Net spin moments per atom for crystals of three elements

For 10 crystals of three elements, I calculated the net spin moments per atom with rSCAN, using VASP. The values are collected below. The geometries used here come from an earlier relaxation with rev-vdW-DF2. Note that the mean atomic mass column comes from the chemical formula, not from the calculations.

```
crystal   structure  net moment per atom (μB)  mean atomic mass (u)
ReMoSe4       P-6m2                     0.166                  99.7
ReMoS4        P-6m2                     0.157                  68.4
BiFeO3         P4mm                     0.000                  62.6
MoSn2S6        C2/m                     0.176                  58.4
VMoSe4        P-6m2                     0.166                  77.1
CrSBr          Pmmn                     1.000                  54.7
Re2Te3Se       P3m1                     0.302                 139.0
ReWSe4        P-6m2                     0.167                 114.3
ReWS4         P-6m2                     0.156                  83.0
ReSnSe4        P2/m                     0.229                 103.5
```

The net spin moment per atom ranges from 0.000 μB for BiFeO3 to 1.000 μB for CrSBr. The mean atomic mass and the net spin moment per atom vary largely independently of each other in these data.